Computed work function and density of states near the Fermi level of sheets that contain selenium

For 7 sheets that contain selenium, the work function and density of states near the Fermi level given below were computed with GPAW 26.7.0 at the r2SCAN level. Prior to these calculations, all structures had been relaxed using PBE+D3(BJ).

```
crystal,form,work function (eV),DOS within 0.2 eV of the Fermi level (states/eV per atom)
TiTaSe2S2,2 layers,5.2,0.407
TiSeS,"turned 180°, Se over S",5.6,0.186
HfTeSe,2 layers,4.8,0.147
TiSnSe4,single layer,5.8,0.183
TaSnSe4,3 layers,5.4,0.384
TiSe2,4 layers,5.5,0.235
NbSe2,"turned 180°, Se over Nb",5.7,0.867
```

Of all entries, NbSe2 shows the highest density of states near the Fermi level, 0.867 states/eV per atom, whereas the density of states near the Fermi level of HfTeSe, 0.147 states/eV per atom, is the lowest. A comparison of the work function with the density of states near the Fermi level yields no discernible pattern across this set.